## Heat capacity at 300 K and density of states at the Fermi level for a set of elemental crystals

All values in the table are calculated. They cover the heat capacity at 300 K and density of states at the Fermi level of 10 elemental crystals and come from PBEsol runs in VASP.

| crystal | isobaric heat capacity at 300 K (J/(K·mol of atoms)) | DOS at the Fermi level (states/eV per atom) |
|---|---|---|
| Mo (bcc) | 23.8 | 0.6 |
| Al (fcc) | 23.9 | 0.4 |
| Ti (P6/mmm) | 24.2 | 0.9 |
| Sn (P6_3/mmc) | 24.2 | 0.0 |
| Sn (diamond) | 24.3 | 0.1 |
| Ti (hcp) | 24.3 | 1.0 |
| Ir (fcc) | 24.9 | 0.9 |
| Nb (bcc) | 25.1 | 1.5 |
| Ta (bcc) | 25.4 | 1.3 |
| Pd (fcc) | 25.6 | 2.4 |

The density of states at the Fermi level generally follows the heat capacity at 300 K: where one is higher, the other is usually higher. Not every pair fits. Sn (P6_3/mmc) has a heat capacity at 300 K of 24.2 J/(K·mol of atoms) and Mo one of 23.8 J/(K·mol of atoms), yet the density of states at the Fermi level of Sn (P6_3/mmc) (0.0 states/eV per atom) is lower than that of Mo (0.6 states/eV per atom). Likewise, Sn (diamond) has a higher heat capacity at 300 K than Ti (P6/mmm) (24.3 J/(K·mol of atoms) and 24.2 J/(K·mol of atoms) respectively), although the density of states at the Fermi level of Sn (diamond), 0.1 states/eV per atom, is lower than that of Ti (P6/mmm), 0.9 states/eV per atom.